This brief covers 12 crystals that contain gallium. The net spin moment per atom and formation energy in the table come from my PBEsol calculations in SIESTA. The mean atomic mass needs no calculation. It is fixed by the formula.

```
crystal,net moment per atom (μB),mean atomic mass (u),formation energy (eV/atom)
GaFe2 (P6/mmm),0.00,60.47,0.021
MnGa4 (Im-3m),0.00,66.77,-0.172
VGaSb (P3_112),0.11,80.81,-0.048
Li2TaVGa2S8 (C2/m),0.14,45.84,-1.049
LiVGaS4 (Imma),0.14,36.55,-0.988
GaIn2FeTe6 (P-6m2),0.27,112.08,-0.013
MnGa4FeO8 (F-43m),0.65,36.98,-1.771
LaMn4Ga8 (I4/mmm),0.70,70.50,-0.266
Mn2GaB (Pmn2_1),0.97,47.60,-0.085
Mn6ZnGaC2 (P4/mmm),0.97,48.88,-0.124
GaFe3 (Fm-3m),1.52,59.31,-0.094
GaFe3Co4 (P4/mmm),1.77,59.12,-0.133
```

In this table, the mean atomic mass and the net spin moment per atom show no clear relation. For GaFe2 and GaFe3, a near match in mean atomic mass (60.47 u, 59.31 u) comes with a clear gap in net spin moment per atom (0.00 μB, 1.52 μB).